# Work function and density of states near the Fermi level of films with (010) faces

Calculated work function and density of states near the Fermi level are tabulated for 10 films with (010) faces. Calculations were done with optB86b-vdW in VASP. Prior to these calculations, all structures had been relaxed with PBEsol.

| crystal | crystal structure | film | work function (eV) | DOS within 0.2 eV of the Fermi level (states/eV per atom) |
|---|---|---|---|---|
| NaO2(010) | – | 8 Å, O at the surface | 4.9 | 1.14 |
| PtGe2(010) | Pnnm | 12.4 Å | 4.7 | 0.44 |
| ZrPtSi2(010) | Pmn2_1 | 11.5 Å | 3.9 | 0.47 |
| HfTiSi2(010) | P2_1/m | 7.4 Å | 4.0 | 0.61 |
| HfPtGe2(010) | Pmn2_1 | 11.5 Å | 4.0 | 0.54 |
| TiGe2(010) | Immm | 5.3 Å | 4.4 | 0.73 |
| Nb2GeS(010) | Imm2 | 3.5 Å | 4.8 | 0.88 |
| Zr2SiC(010) | Pmc2_1 | 15.1 Å | 4.1 | 0.40 |
| CrMo(010) | Cmmm | 10.7 Å | 4.8 | 0.97 |
| CuAsS(010) | Pnma | 7.5 Å | 5.2 | 0.30 |

The highest density of states near the Fermi level is found for NaO2(010) (1.14 states/eV per atom), the lowest for CuAsS(010) (0.30 states/eV per atom). Knowing the density of states near the Fermi level of a crystal here says little about its work function. The mean density of states near the Fermi level is 0.48 states/eV per atom for the 3 crystals that contain platinum and 0.72 states/eV per atom for all others.